Table of lattice thermal conductivity at 300 K and lattice parameter b for crystals of space group Imma

We calculate the lattice thermal conductivity at 300 K and lattice parameter b of 6 crystals of space group Imma with r2SCAN, using the unnamed plane-wave code, and collect the results below.

| crystal | lattice thermal conductivity at 300 K (W/(m K)) | b (Å) |
|---|---|---|
| GaInCdO4 | 11.7 | 6.413 |
| InGaZnO4 | 13.9 | 6.185 |
| Cd2SnO4 | 9.1 | 6.457 |
| Mg2SnO4 | 23.9 | 6.217 |
| Zn2SnO4 | 13.1 | 6.236 |
| Ca2SnO4 | 12.7 | 6.645 |

The lattice parameter b and the lattice thermal conductivity at 300 K mostly move in opposite directions across the table. Compare Mg2SnO4 and InGaZnO4. The lattice parameter b of Mg2SnO4 is larger, 6.217 Å against 6.185 Å, yet its lattice thermal conductivity at 300 K of 23.9 W/(m K) is higher than the 13.9 W/(m K) of InGaZnO4. At 23.9 W/(m K), the lattice thermal conductivity at 300 K of Mg2SnO4 is the highest in the set. Cd2SnO4 has the lowest, 9.1 W/(m K).